FLEUR calculations with PBE gave the band gaps of the 11 crystals that contain indium tabulated below. Before these calculations, each structure was relaxed with r2SCAN. The mean atomic mass is taken from the formula, not from any calculation.

```
crystal     structure  mean atomic mass (u)  band gap (eV)
Sc2InN3         P-3m1                  41.1           1.02
ScInN2           R-3m                  46.9           1.84
In2TeS           R-3m                  97.3           0.00
Mg3InAg4         R-3m                  77.4           0.00
GaInSe2        I4/mcm                  85.6           0.00
ScInN2          P-3m1                  46.9           0.72
ZnIn4CdO8       F-43m                  54.6           1.16
Sc2AlIn3N6       Pmmm                  45.4           0.82
YInO3              Pm                  50.3           2.04
ZnIn5             R32                 106.6           0.00
In2PN           P-4m2                  68.7           0.00
```

Where the band gap is larger, the mean atomic mass is mostly lower. Against this, YInO3 has a larger band gap than Sc2InN3 (2.04 eV against 1.02 eV) but a higher mean atomic mass (50.3 u against 41.1 u). ZnIn4CdO8 is also an exception: its band gap is larger than that of ScInN2 (P-3m1) (1.16 eV against 0.72 eV), yet its mean atomic mass, 54.6 u, is higher than the 46.9 u of ScInN2 (P-3m1).